## Minimum optical phonon frequency and transverse speed of sound in a set of crystals of four elements

Below are the minimum optical phonon frequency and transverse speed of sound of 11 crystals of four elements. All values were calculated with PBEsol in GPAW.

```
crystal	min. optical phonon at Γ (cm⁻¹)	transverse speed of sound (km/s)
K2NbSbO6 (Fm-3m)	143.2	4.8
MgGeCS (Pmm2)	136.2	3.4
TaWSiC (P3m1)	134.5	3.0
MgCu2SeS2 (I-4m2)	75.3	1.9
Al2InSbP2 (Cm)	65.0	3.0
AlIn4As3P2 (C2)	63.1	2.5
CsTiTlH6 (P3m1)	60.3	1.5
Al2In2BiP3 (Amm2)	33.4	2.5
Cd4Te2SeS (Cm)	30.6	1.7
Cs2TeBr3Cl3 (R3m)	29.4	1.3
Zn3Hg3Se2S4 (P3m1)	20.5	1.8
```

The highest minimum optical phonon frequency belongs to K2NbSbO6, at 143.2 cm⁻¹, while Zn3Hg3Se2S4 has the lowest, at 20.5 cm⁻¹. Crystals with a higher transverse speed of sound mostly have a higher minimum optical phonon frequency as well. Zn3Hg3Se2S4 and CsTiTlH6 break the pattern. The transverse speed of sound is 1.8 km/s for Zn3Hg3Se2S4 and 1.5 km/s for CsTiTlH6, yet the minimum optical phonon frequency of Zn3Hg3Se2S4, 20.5 cm⁻¹, is lower than the 60.3 cm⁻¹ of CsTiTlH6. On average, the minimum optical phonon frequency is 42.1 cm⁻¹ for the 3 crystals that contain selenium and 83.1 cm⁻¹ for the rest. Whether all of these crystals can be made is not shown by the calculations, and some exist only on paper.